Computed maximum shift of a host atom and defect formation energy in point defects in crystals that contain tantalum

Calculations with rVV10 in the unnamed plane-wave code give the maximum shift of a host atom and defect formation energy of the 10 point defects in crystals that contain tantalum listed here.

```
crystal	crystal structure	defect	max. shift of a host atom (Å)	defect formation energy (eV)
Hf4TaTe4S6	P-3m1	Te interstitial, cell of 46 atoms	0.64	2.830
TaWSe3S	P3m1	O interstitial, cell of 25 atoms	0.50	-1.370
Hf3TaSe6S2	P2/m	Se vacancy (next to 1 Hf and 2 Ta), cell of 35 atoms	0.49	2.354
TaMoSe4	Cm	Se vacancy (site 2 of 4), cell of 35 atoms	0.48	2.688
TaWSe2S2	P3m1	Se vacancy (next to 3 Ta), cell of 23 atoms	0.41	2.165
TaNbS4	P-6m2	C interstitial, cell of 25 atoms	0.31	3.132
TaWMo2S8	Pmm2	W-on-S antisite (next to 1 Mo and 2 W), cell of 24 atoms	0.30	5.024
Hf3TaTeSe7	P3m1	Ta interstitial, cell of 37 atoms	0.26	1.695
TaS2	R3m	B interstitial, cell of 25 atoms	0.18	1.110
TaMoTeSe3	P3m1	Se vacancy (site 2 of 3), cell of 23 atoms	0.04	3.052
```

The defect formation energy ranges from -1.370 eV for the O interstitial in TaWSe3S to 5.024 eV for the W-on-S antisite in TaWMo2S8. No consistent pattern links the defect formation energy to the maximum shift of a host atom in these data. On average, the defect formation energy is 3.588 eV for the 3 crystals that contain molybdenum and 1.702 eV for the rest.

These are neutral defects, and the stated energies correspond to exchanging atoms with the pure elements.